**Computed mean nearest-neighbour distance and elastic constant C13 for crystals that contain sulfur**

In this table, 12 crystals that contain sulfur appear with their mean nearest-neighbour distance and elastic constant C13. None of the numbers were measured. All were calculated with rev-vdW-DF2 in CP2K 2026.2.

```
crystal       structure  mean nearest-neighbour distance (Å)  C13 (GPa)
HfSeS             P-3m1                                 2.61        9.5
Sn2Pb2TeSe2S     P4/mmm                                 3.04       10.3
ZrHfSe2S2          P3m1                                 2.60       10.8
HfSeS               R3m                                 2.58       11.9
LiCSN               R3m                                 1.48       11.9
Ti2Se3S            P3m1                                 2.53       15.7
Ge4SeS3             R3m                                 2.58       28.7
GeSnS2              R3m                                 2.71       29.4
ZnCd3Se3S           R3m                                 2.50       36.0
Ge2SeS             R-3m                                 2.78       38.8
Hg2SeS            P-4m2                                 2.63       44.4
Zn2SeS            P-4m2                                 2.39       53.4
```

At the top end of the mean nearest-neighbour distance range stands Sn2Pb2TeSe2S with 3.04 Å. The bottom end is LiCSN with 1.48 Å. Between elastic constant C13 and mean nearest-neighbour distance there is no evident trend across the listed crystals.